# Elastic constant C13 and effective electron mass in a set of crystals of space group R-3m

The table below lists elastic constant C13 and effective electron mass for 8 crystals of space group R-3m, calculated with PBEsol in Quantum ESPRESSO.

| crystal | C13 (GPa) | electron mass (mₑ) |
|---|---|---|
| GaCuO2 | 109.6 | 0.477 |
| NaLiCo2O4 | 75.8 | 1.291 |
| LiCoO2 | 74.2 | 1.550 |
| LiInO2 | 42.2 | 0.327 |
| CsLaS2 | 24.9 | 0.558 |
| RbLaS2 | 24.1 | 0.634 |
| KLaTe2 | 17.8 | 0.504 |
| LiAgCl2 | 16.1 | 0.547 |

Of all entries, GaCuO2 shows the highest elastic constant C13 (109.6 GPa) and LiAgCl2 the lowest (16.1 GPa). In this table I see no clear relation between elastic constant C13 and effective electron mass. For the 4 entries that contain oxygen, the mean elastic constant C13 is 75.5 GPa. The remaining entries give 20.7 GPa.